# Calculated values: work function and density of states near the Fermi level of films that contain silicon

This table gives calculated work function and density of states near the Fermi level for 10 films that contain silicon. The calculations used PBE and were run in ABINIT. For the relaxation of the structures, which was done first, PBEsol was used.

| crystal | crystal structure | film | work function (eV) | DOS within 0.2 eV of the Fermi level (states/eV per atom) |
|---|---|---|---|---|
| TaMoSi2Ge2(100) | – | 8 Å, Ge at the surface | 4.194 | 0.6 |
| WSi2(001) | I4/mmm | 11.7 Å | 4.492 | 0.5 |
| Pt2Si(100) | I4/mmm | 5.9 Å | 4.998 | 0.4 |
| PtSi(001) | Pnma | 14.8 Å | 4.745 | 0.3 |
| SiC(10-10) | NiAs type | 7.4 Å | 6.004 | 0.4 |
| Rh3Si2(0001) | – | 10 Å, Rh at the surface | 4.560 | 0.5 |
| PtRh2Si2(0001) | – | 10 Å, Pt at the surface | 4.758 | 0.3 |
| TaPdMoSi2Ge(100) | – | 8 Å, Pd at the surface | 4.460 | 0.7 |
| TiPdSi2(010) | Pmc2_1 | 9.5 Å | 4.644 | 0.6 |
| YbSi(001) | – | 8 Å, Si at the surface | 3.314 | 1.9 |

Of the crystals listed, SiC(10-10) has the largest work function, at 6.004 eV, and YbSi(001) has the smallest, at 3.314 eV. Crystals with a higher density of states near the Fermi level generally have a smaller work function. Compared with PtSi(001), Pt2Si(100) has a higher density of states near the Fermi level (0.4 states/eV per atom versus 0.3 states/eV per atom) but a larger work function (4.998 eV versus 4.745 eV), contrary to the general pattern.